# Elastic constant C44 and formation energy of crystals of space group R3m that contain bismuth

We calculated the elastic constant C44 and formation energy of 15 crystals of space group R3m that contain bismuth with PET-MAD-S 1.6, running the calculations in UPET 0.3.1. The table gathers the results.

| crystal | C44 (GPa) | formation energy (eV/atom) |
|---|---|---|
| SnPbBiAs | 7.22 | 0.1733 |
| CdSnBiSb | 9.11 | -0.0278 |
| ZnSnBi2 | 13.62 | 0.0496 |
| GaIn4Bi5 | 15.55 | -0.0720 |
| Ge2BiSb3Te8 | 19.42 | 0.0281 |
| TlBiTeSe | 22.46 | -0.4514 |
| AlInBiP | 22.83 | -0.1266 |
| NaBiSeS | 24.90 | -0.8802 |
| BaSrHf2Pt4Bi4 | 26.60 | -0.8547 |
| Al8Bi4AsP3 | 27.80 | -0.2272 |
| SrZrPt2Bi2 | 28.13 | -0.8935 |
| InBBiAs | 33.41 | 0.2212 |
| SrHfBiSb | 43.80 | -0.8095 |
| BaHfBiP | 50.10 | -0.9953 |
| BaHfBiAs | 50.34 | -0.9791 |

Sort the rows by formation energy and the elastic constant C44 mostly drops as you go, so a higher formation energy usually means a lower elastic constant C44. The trend breaks for InBBiAs and TlBiTeSe: InBBiAs has a higher formation energy (0.2212 eV/atom, against -0.4514 eV/atom for TlBiTeSe), but the elastic constant C44 of InBBiAs is higher, at 33.41 GPa against 22.46 GPa.